We calculate the ionisation energy, minimum direct gap and electron affinity of 10 films that contain aluminium with r2SCAN+D3(BJ), running VASP 6.6.1, and collect the results in this table. We take the crystal structures from relaxations carried out with r2SCAN.

| crystal | crystal structure | film | ionisation energy (eV) | minimum direct gap (eV) | electron affinity (eV) |
|---|---|---|---|---|---|
| Al4SbAs2P(11-20) | P3m1 | 10.2 Å | 5.2 | 1.54 | 3.8 |
| AlAs(110) | zinc blende | 14.1 Å | 5.6 | 1.72 | 4.4 |
| AlN(10-10) | wurtzite | 8.1 Å | 5.8 | 3.14 | 2.7 |
| AlGa2As3(11-20) | P3m1 | 10.0 Å | 5.3 | 1.49 | 4.2 |
| Al2GaSb2As(100) | Imm2 | 6.4 Å | 5.2 | 0.74 | 4.8 |
| Al3SbPN(010) | Cm | 3.6 Å | 5.8 | 2.42 | 3.6 |
| AlGaSbAs(11-20) | R3m | 4.2 Å | 5.4 | 1.87 | 3.6 |
| AlInSbP(11-20) | R3m | 8.5 Å | 5.3 | 1.47 | 3.9 |
| AlIn2P3(010) | Cc | 7.0 Å | 5.6 | 1.88 | 3.7 |
| Al5SbAs3P(010) | Cm | 4.1 Å | 5.9 | 2.27 | 3.6 |

A higher ionisation energy generally goes with a larger minimum direct gap in this table. AlInSbP(11-20) and Al4SbAs2P(11-20) run against this tendency: AlInSbP(11-20) has the higher ionisation energy (5.3 eV against 5.2 eV), yet its minimum direct gap is smaller (1.47 eV against 1.54 eV).